Calculated band gaps of crystals of space group R3 that contain oxygen

Below are 9 crystals of space group R3 that contain oxygen. Their band gaps were calculated with PBE+D3(BJ). The program was CP2K. These calculations start from structures relaxed with PBEsol. The mean atomic mass is not a result of the calculations. It follows from the formula. Measured band gaps are usually larger than those calculated with PBE+D3(BJ).

| crystal | band gap (eV) | mean atomic mass (u) |
|---|---|---|
| Al3InO6 | 3.69 | 29.18 |
| Al2GaInO6 | 3.09 | 33.45 |
| AlGa2InO6 | 2.63 | 37.72 |
| Ga3InO6 | 2.11 | 42.00 |
| MgCdSn2O6 | 1.42 | 47.01 |
| GaIn3O6 | 1.35 | 51.02 |
| Zn3TeO6 | 1.11 | 41.97 |
| MgZn4CdO6 | 0.89 | 41.19 |
| Zn2CdO3 | 0.25 | 48.53 |

The band gap ranges from 0.25 eV for Zn2CdO3 to 3.69 eV for Al3InO6. As a rule, a higher mean atomic mass goes with a smaller band gap in this table. Compare MgCdSn2O6 with MgZn4CdO6. MgCdSn2O6 has a mean atomic mass of 47.01 u, MgZn4CdO6 one of 41.19 u. Still, MgCdSn2O6 has a larger band gap, with 1.42 eV against 0.89 eV.